## Formation energy, minimum optical phonon frequency and mean nearest-neighbour distance across crystals of space group P-6m2 that contain bismuth

Let me start with what is in the table: 7 crystals of space group P-6m2 that contain bismuth and their formation energy, minimum optical phonon frequency and mean nearest-neighbour distance, each value from a UPET calculation with PET-OMat-S.

| crystal | formation energy (eV/atom) | min. optical phonon at Γ (cm⁻¹) | mean nearest-neighbour distance (Å) |
|---|---|---|---|
| Sc2TlBi3 | -0.256 | 43 | 3.06 |
| InCu3AgBi | 0.258 | -51 | 2.67 |
| InAgAu3Bi | 0.035 | -28 | 2.88 |
| Sc2InBi3 | -0.283 | 46 | 3.04 |
| Ni2BiAs | -0.077 | 112 | 2.50 |
| InCo3AgBi | 0.476 | -40 | 2.61 |
| Sc2GaBi3 | -0.283 | 53 | 3.00 |

Split the table into the 3 crystals that contain silver and the others, and the mean formation energy is 0.256 eV/atom for the first group and -0.225 eV/atom for the second. There's a trend here: go to a higher formation energy and the minimum optical phonon frequency tends to be lower. Not every pair fits. With -0.077 eV/atom, Ni2BiAs has a higher formation energy than Sc2InBi3 (-0.283 eV/atom), and still its minimum optical phonon frequency of 112 cm⁻¹ is higher than that of Sc2InBi3, 46 cm⁻¹. One thing to keep in mind with this table: the negative frequencies aren't really negative. They're imaginary frequencies written with a minus sign, and an imaginary frequency means the structure isn't stable as it stands. These are calculations, so they do not show whether every crystal here can be made. A few exist only on paper.